The rows hold 9 crystals that contain lead. Their density, volume per atom and formation energy are calculated values, obtained with r2SCAN in VASP 6.6.1. The mean atomic mass was not computed. It is read off the chemical formula.

```
crystal,structure,mean atomic mass (u),density (g/cm³),volume per atom (Å³),formation energy (eV/atom)
Sr2CrPbO6,Fm-3m,53,6.74,13.062,-2.2136
ScNbPb2O6,Amm2,65,7.69,14.002,-2.5606
Ti2SnPb3O9,P4mm,65,8.34,13.013,-2.2447
Mn4Co8Pb3Sb,Pm-3m,90,10.77,13.820,0.0688
ZnBePb2As4,I-42m,99,6.53,25.066,-0.1147
Cd3Pb3Se4S2,P4mm,112,7.23,25.612,-0.6262
HgPbS2,R3m,118,7.13,27.464,-0.3491
Pb3Se2S,Immm,135,7.94,28.300,-0.6747
GePb3Te4,P4/mmm,151,7.59,32.929,-0.3491
```

- Mean atomic mass and volume per atom go together, as a rule. A higher mean atomic mass mostly comes with a larger volume per atom.
- Exceptions exist. Take Ti2SnPb3O9: its mean atomic mass, 65 u, is higher than that of Sr2CrPbO6, 53 u. Yet its volume per atom, 13.013 Å³, is smaller than that of Sr2CrPbO6, 13.062 Å³.
- The largest volume per atom belongs to GePb3Te4 (32.929 Å³), and the smallest volume per atom to Ti2SnPb3O9 (13.013 Å³).